**Computed formation energy and density for crystals that contain tin**

We ran RPBE+D3 in VASP on 11 crystals that contain tin. What came out is the formation energy and density you see in the table. Everything is calculated except the mean atomic mass. That one you read off the formula.

| crystal | formation energy (eV/atom) | mean atomic mass (u) | density (g/cm³) |
|---|---|---|---|
| Si2GeSnO8 (P1) | -2.0275 | 31.3 | 3.071 |
| SnSiO4 (C2) | -1.9623 | 35.1 | 3.279 |
| SnO2 (C222_1) | -1.2085 | 50.2 | 3.739 |
| SnO2 (P3_221) | -1.2805 | 50.2 | 4.798 |
| SnO2 (P6_222) | -1.1786 | 50.2 | 3.576 |
| ZnCdSn2O6 (R3) | -1.4885 | 51.1 | 6.670 |
| LiSnP (P4/nmm) | -0.0823 | 52.2 | 3.917 |
| ZnSnN2 (P-6m2) | 0.7864 | 53.0 | 5.847 |
| MgSnP (P4/nmm) | -0.3260 | 58.0 | 4.271 |
| Cu2ZnSnSe4 (I-4) | -0.3905 | 78.4 | 5.629 |
| SrSnP (P4/nmm) | -0.7631 | 79.1 | 4.473 |

Now compare the density with the mean atomic mass. A higher density mostly comes with a higher mean atomic mass. Here's an exception. The density of ZnCdSn2O6, 6.670 g/cm³, is higher than the 4.473 g/cm³ of SrSnP. Even so, the mean atomic mass of ZnCdSn2O6 is lower: 51.1 u, where SrSnP has 79.1 u. Density is mean atomic mass divided by volume per atom. SrSnP has the heavier atoms. But its atoms take 29.37 Å³ each, and those of ZnCdSn2O6 take 12.73 Å³. The extra room more than makes up for the mass. That is why SrSnP is less dense. Average the density over the 3 crystals that contain zinc. You get 6.049 g/cm³. Over the rest, 3.890 g/cm³.

We cannot tell from these calculations whether each crystal can actually be made. Some exist only on paper.